Computed elastic constant C44, Poisson's ratio, volume per atom and longitudinal speed of sound for crystals of the Cu3Au type

Calculations with PBEsol in VASP yield the elastic constant C44, Poisson's ratio, volume per atom and longitudinal speed of sound of the 14 crystals of the Cu3Au type in the table.

```
crystal,C44 (GPa),Poisson's ratio,volume per atom (Å³),longitudinal speed of sound (km/s)
MgIn3,11.40,0.403,23.836,3.0
LuTl3,21.58,0.365,25.033,2.5
Pd3Pb,69.49,0.344,16.461,4.2
NaCd3,17.82,0.343,22.027,2.9
AlCu3,96.22,0.342,12.022,5.4
Mg3Hg,26.01,0.321,20.654,3.6
Fe3Mo,192.91,0.301,11.274,6.8
LiPt3,125.84,0.300,14.010,4.4
ZrPt3,138.35,0.295,15.961,4.8
Mg3In,21.81,0.292,22.061,4.5
PtIr3,223.02,0.277,14.306,5.3
Co3Mo,190.58,0.269,11.089,7.0
ZrIr3,220.57,0.266,15.236,5.4
TiIr3,254.54,0.260,14.095,5.6
```

The volume per atom of LuTl3, 25.033 Å³, is the largest in the table, and that of Co3Mo, 11.089 Å³, is the smallest. A larger volume per atom mostly goes with a lower longitudinal speed of sound. A counterexample is ZrIr3, whose volume per atom of 15.236 Å³ is larger than the 14.010 Å³ of LiPt3, while its longitudinal speed of sound, 5.4 km/s, is higher than the 4.4 km/s found for LiPt3. The 3 crystals that contain magnesium have a mean volume per atom of 22.184 Å³, the others one of 15.592 Å³.